Calculated formation energy, shear modulus and bulk modulus of crystals of space group P2_1

The table below covers 8 crystals of space group P2_1. For each one it gives the formation energy, shear modulus and bulk modulus as I computed them with r2SCAN in the unnamed plane-wave code.

| crystal | formation energy (eV/atom) | shear modulus (GPa) | bulk modulus (GPa) |
|---|---|---|---|
| NiRuSi2 | −0.5927 | 106.64 | 230.3 |
| Co2SiGe | −0.2373 | 106.20 | 208.4 |
| Ru2SiGe | −0.4491 | 100.57 | 202.2 |
| Re2SiGe | −0.0511 | 88.78 | 245.3 |
| SiGeN2O | −1.2404 | 81.69 | 103.2 |
| YNbO4 | −3.3660 | 78.03 | 142.3 |
| SiGe | 0.0115 | 62.38 | 74.4 |
| HfSiN2O | −1.9912 | 44.78 | 86.4 |

In this set, the formation energy and the shear modulus don't seem to be connected in any obvious way.